Calculated values of the Young's modulus and lattice parameter a for 7 crystals with the wurtzite structure are collected in the table. The calculations used vdW-DF-cx in SIESTA 5.4.2.

| crystal | Young's modulus (GPa) | a (Å) |
|---|---|---|
| MgSe | 38.58 | 4.2687 |
| InP | 77.19 | 4.1906 |
| ZnO | 97.63 | 3.2597 |
| GaN | 266.23 | 3.2093 |
| AlN | 299.16 | 3.1260 |
| SiC | 437.55 | 3.0976 |
| BN | 860.28 | 2.5573 |

The order by lattice parameter a is the exact reverse of the order by Young's modulus for every crystal in the table. The series BN 2.5573 Å, AlN 3.1260 Å, GaN 3.2093 Å replaces one element by the next in its group, and each step raises the lattice parameter a. Averaged over the 3 crystals that contain nitrogen, the lattice parameter a is 2.9642 Å, compared with 3.7041 Å for the rest.